**Point defects in crystals that contain oxygen: gap between filled and empty levels and maximum atomic spin moment**

The following table contains calculated values of the gap between filled and empty levels and maximum atomic spin moment for 7 point defects in crystals that contain oxygen. The calculations were carried out in VASP 6.6.1 with optB88-vdW. All calculations were performed on structures previously relaxed with HSE06.

```
crystal       crystal structure                      defect  gap between filled and empty levels (eV)  max. spin moment of an atom (μB)
GeO2                     P3_121  Bi-doped, cell of 27 atoms                                       0.2                              0.21
Al4CO4                   Cmc2_1                    3.12% Pb                                       0.6                              0.26
SiO2                      I-42d                      25% Bi                                       0.5                              0.27
KZn2BBr2O3                  R32  As-doped, cell of 36 atoms                                       0.6                              0.31
MgAl2O4                    Cmcm  Zn-doped, cell of 70 atoms                                       0.1                              0.34
MgO2                       Pa-3  Bi-doped, cell of 48 atoms                                       1.2                              0.39
LiH3C3N3ClO3                R3m  Se-doped, cell of 56 atoms                                       0.2                              0.50
```

Of the crystals listed, Bi-doped MgO2 has the largest gap between filled and empty levels, at 1.2 eV, and Zn-doped MgAl2O4 the smallest, at 0.1 eV. Within this table, the maximum atomic spin moment gives no clear indication of the gap between filled and empty levels.